For each of 6 crystals that contain tellurium, the mean nearest-neighbour distance, shear modulus and band gap were calculated with PBE in the unnamed plane-wave code and entered in the table below.

\begin{tabular}{lrrr}
\hline
crystal & mean nearest-neighbour distance (Å) & shear modulus (GPa) & band gap (eV) \\
\hline
Zn3TeS2 (I-4m2) & 2.432 & 28.20 & 1.069 \\
Ga2Te2S (Cc) & 2.468 & 13.51 & 0.777 \\
Zn6TeSe5 (P3m1) & 2.498 & 25.55 & 0.385 \\
Ge4TeSe3 (R3m) & 2.685 & 21.31 & 0.325 \\
Mg3Te2Se (P3m1) & 2.703 & 13.41 & 1.842 \\
NaLi2TlTe3 (P4/mmm) & 2.989 & 8.26 & 0.000 \\
\hline
\end{tabular}

The highest shear modulus belongs to Zn3TeS2 (28.20 GPa) and the lowest to NaLi2TlTe3 (8.26 GPa). Sorting the table by mean nearest-neighbour distance shows the shear modulus decreasing for the most part. An exception is Zn6TeSe5: its mean nearest-neighbour distance is larger than that of Ga2Te2S (2.498 Å against 2.468 Å), yet its shear modulus is higher (25.55 GPa against 13.51 GPa).